# Table of minimum direct gaps: crystals of three elements

We calculated the minimum direct gaps of 9 crystals of three elements with HSE06@PBE in GPAW and give the results in the table. All structures used here come from an earlier relaxation with r2SCAN. The column for mean atomic mass is taken from the formula alone.

| crystal | minimum direct gap (eV) | mean atomic mass (u) |
|---|---|---|
| KBiF4 (R-3m) | 6.2 | 54.0 |
| GaAlSb2 (R3m) | 0.8 | 85.1 |
| BaZnF4 (Cmc2_1) | 7.2 | 46.5 |
| WMoO6 (Cmm2) | 2.8 | 47.0 |
| LaTaO4 (P-4m2) | 4.5 | 64.0 |
| KAu3S2 (C2/m) | 2.2 | 115.7 |
| Rb2SnAs2 (Ibam) | 1.7 | 87.9 |
| BaNa2S2 (P-3m1) | 3.9 | 49.5 |
| LiInSe2 (I4_1/amd) | 1.7 | 69.9 |

The minimum direct gap is largest for BaZnF4 (7.2 eV) and smallest for GaAlSb2 (0.8 eV). As a tendency, the crystals with the higher mean atomic masses are those with the smaller minimum direct gaps, with some exceptions. One case against the tendency: KBiF4 has a mean atomic mass of 54.0 u and WMoO6 one of 47.0 u, but the minimum direct gap of KBiF4 (6.2 eV) is larger than that of WMoO6 (2.8 eV). KAu3S2 and GaAlSb2 also go against the trend. KAu3S2 has the higher mean atomic mass (115.7 u against 85.1 u), yet its minimum direct gap is larger (2.2 eV against 0.8 eV). The mean atomic mass is almost equal for BaZnF4 (46.5 u) and WMoO6 (47.0 u), but the minimum direct gap is 7.2 eV for the first and 2.8 eV for the second.